### Table of effective hole mass and mean nearest-neighbour distance for crystals that contain lead

For 14 crystals that contain lead, effective hole mass and mean nearest-neighbour distance were computed at the PBEsol level with GPAW 26.7.0, as listed below.

```
crystal	hole mass (mₑ)	mean nearest-neighbour distance (Å)
PbTe (rock salt)	0.092	3.21
Cs2SnPbIBr5 (Pmmm)	0.073	3.13
HfTiPb2O6 (R3m)	0.605	2.06
Mg2Pb3SeS4 (Imm2)	0.370	2.74
TlPbBr3 (cubic perovskite)	0.117	3.15
CsRbPb2Br6 (P4/mmm)	0.128	3.17
Ti2SnPb3O9 (P4mm)	0.571	2.05
PbCl2 (Pnma)	3.311	2.84
TaAlPb2O6 (P4/mmm)	0.454	2.08
CsNaPb2I6 (P4/mmm)	0.116	3.36
Rb2CdPbBr6 (P4/mmm)	0.184	2.98
Mg3PbSe2S2 (Cmmm)	0.487	2.68
TiPb3O6 (P4/mmm)	0.558	2.14
BaTi2PbO6 (Fm-3m)	0.849	2.14
```

The mean nearest-neighbour distance ranges from 2.05 Å for Ti2SnPb3O9 to 3.36 Å for CsNaPb2I6. As a rule, the entries with larger effective hole masses show smaller mean nearest-neighbour distances. The trend breaks for PbCl2 and TaAlPb2O6. Although the effective hole mass of PbCl2 is larger, at 3.311 mₑ against 0.454 mₑ, its mean nearest-neighbour distance of 2.84 Å is larger than the 2.08 Å of TaAlPb2O6. Calculations of this kind do not show whether all of these crystals can be made. Some of them exist only on paper.